# Tin-doped crystals and their distance to the site's neighbours, gap between filled and empty levels and substitution energy

The following table gives calculated values for the distance to the site's neighbours, gap between filled and empty levels and substitution energy of 10 tin-doped crystals. All values come from r2SCAN+D3(BJ)-ATM calculations performed in the unnamed plane-wave code.

| crystal | crystal structure | defect | mean distance to neighbours (Å) | gap between filled and empty levels (eV) | substitution energy (eV) |
|---|---|---|---|---|---|
| Sc2Ge2O7 | C2/m | Sn-doped, cell of 33 atoms | 1.9384 | 4.72 | 1.050 |
| ZrO2 | P4_2/nmc | Sn-doped, cell of 48 atoms | 2.0142 | 4.68 | 6.015 |
| Mg2GeO4 | spinel | Sn-doped, cell of 56 atoms | 1.9526 | 3.91 | 0.679 |
| SrSiO3 | cubic perovskite | Sn-doped, cell of 40 atoms | 1.9948 | 3.41 | 3.086 |
| GeO2 | Pbcn | Sn-doped, cell of 24 atoms | 2.0220 | 2.70 | 0.260 |
| RuP3 | P-1 | Sn-doped, cell of 48 atoms | 2.4427 | 0.00 | 2.724 |
| InSe | R3m | Sn-doped, cell of 28 atoms | 2.7812 | 0.00 | 1.552 |
| Al4Se3S | P3m1 | Sn-doped, cell of 32 atoms | 2.5848 | 0.00 | 1.910 |
| GaInN2 | Cm | Sn-doped, cell of 36 atoms | 2.0969 | 0.00 | 1.864 |
| VCu3S4 | P-43m | Sn-doped, cell of 32 atoms | 2.4188 | 0.00 | 4.770 |

A larger gap between filled and empty levels is usually accompanied by a smaller distance to the site's neighbours in this table. Not every crystal fits. Sn-doped ZrO2 has a larger gap between filled and empty levels than Sn-doped Mg2GeO4 (4.68 eV against 3.91 eV), but a larger distance to the site's neighbours (2.0142 Å against 1.9526 Å). Splitting the table into the 5 crystals that contain oxygen and the remainder gives mean gaps between filled and empty levels of 3.88 eV and 0.00 eV, respectively.